# Computed density, shear modulus and bulk modulus for crystals of space group P-3m1

Using MACE-MPA-0 in MACE 0.3.16, we calculated the density, shear modulus and bulk modulus of 16 crystals of space group P-3m1, and the results are listed below. The column for mean atomic mass is taken from the formula of each crystal, not from the calculations.

<table>
<tr><th>crystal</th><th>density (g/cm³)</th><th>shear modulus (GPa)</th><th>mean atomic mass (u)</th><th>bulk modulus (GPa)</th></tr>
<tr><td>Ga3Ag2</td><td>7.18</td><td>4.9</td><td>85.0</td><td>58.06</td></tr>
<tr><td>HfAg2PbO4</td><td>8.51</td><td>16.9</td><td>83.2</td><td>97.92</td></tr>
<tr><td>La2O3</td><td>6.55</td><td>33.4</td><td>65.2</td><td>106.41</td></tr>
<tr><td>Mg2PbS3</td><td>4.68</td><td>36.2</td><td>58.7</td><td>64.52</td></tr>
<tr><td>GdLuO3</td><td>9.33</td><td>40.4</td><td>76.0</td><td>155.39</td></tr>
<tr><td>LaYTi2O6</td><td>5.14</td><td>45.8</td><td>42.0</td><td>146.87</td></tr>
<tr><td>Co2PtSi6</td><td>6.32</td><td>48.9</td><td>53.5</td><td>173.00</td></tr>
<tr><td>Ca2MgNi3H9</td><td>3.81</td><td>50.9</td><td>19.3</td><td>94.26</td></tr>
<tr><td>NiPd</td><td>10.25</td><td>57.8</td><td>82.6</td><td>165.18</td></tr>
<tr><td>Ti4GaSn</td><td>6.09</td><td>65.3</td><td>63.3</td><td>133.66</td></tr>
<tr><td>Mn3Ga2Co6Ge</td><td>8.56</td><td>91.2</td><td>60.9</td><td>177.36</td></tr>
<tr><td>Ba2SrHf3O9</td><td>7.87</td><td>97.2</td><td>69.4</td><td>161.20</td></tr>
<tr><td>Hf2NbO6</td><td>9.33</td><td>101.2</td><td>60.7</td><td>271.74</td></tr>
<tr><td>AlFe2Co3</td><td>7.47</td><td>106.0</td><td>52.6</td><td>208.31</td></tr>
<tr><td>Al3Rh2Ru</td><td>7.95</td><td>128.8</td><td>64.6</td><td>209.82</td></tr>
<tr><td>YSc5N6</td><td>4.56</td><td>152.2</td><td>33.1</td><td>182.74</td></tr>
</table>

There is a general tendency for the shear modulus to be higher in crystals whose bulk modulus is higher. Counterexample: GdLuO3, bulk modulus 155.39 GPa, shear modulus 40.4 GPa, against Ca2MgNi3H9, bulk modulus 94.26 GPa, shear modulus 50.9 GPa. The bulk modulus is higher for GdLuO3, the shear modulus lower. Co2PtSi6 and Ti4GaSn are another exception: Co2PtSi6 has the higher bulk modulus (173.00 GPa against 133.66 GPa), yet its shear modulus is lower (48.9 GPa against 65.3 GPa).